Calculated outward shift of the neighbours and maximum shift of a host atom of point defects in crystals that contain tin

Using PBEsol in VASP 6.6.1, outward shift of the neighbours and maximum shift of a host atom were calculated for 10 point defects in crystals that contain tin, and the table gives the results.

```
crystal     crystal structure                                                               defect  mean outward shift of neighbours (Å)  max. shift of a host atom (Å)
Hf3SnO8                  Immm                           Hf vacancy (site 2 of 2), cell of 23 atoms                                  0.32                          0.787
GeSnO4                P-42_1m                                         Ge vacancy, cell of 23 atoms                                  0.09                          0.124
Si2SnO6                  C2/c                                         Sn vacancy, cell of 35 atoms                                  0.04                          0.513
SnSe                rock salt                                  Sn-on-Se antisite, cell of 32 atoms                                  0.02                          0.020
Mg2SiSnO6                  R3                                  Mg-on-Sn antisite, cell of 40 atoms                                  0.01                          0.121
GeSn2Te2Se               P3m1                                  Sn-on-Se antisite, cell of 24 atoms                                 -0.02                          0.117
Si2Ge3SnN8                 Pm                           Ge vacancy (site 2 of 3), cell of 27 atoms                                 -0.08                          0.248
InAg2Sn                P4/mmm                                         In vacancy, cell of 31 atoms                                 -0.09                          0.224
RbKSn2O3                 R-3m  O vacancy, +1% biaxial strain in the (0001) plane, cell of 27 atoms                                 -0.21                          0.213
SiGe3Sn2                 P3m1                 Ge vacancy (next to 1 Ge and 3 Si), cell of 23 atoms                                 -0.59                          2.139
```

Looking at the maximum shift of a host atom alone, the range runs from 0.020 Å for the Sn-on-Se antisite in SnSe to 2.139 Å for the Ge vacancy in SiGe3Sn2. The outward shift of the neighbours does not follow the maximum shift of a host atom in any clear way across these crystals.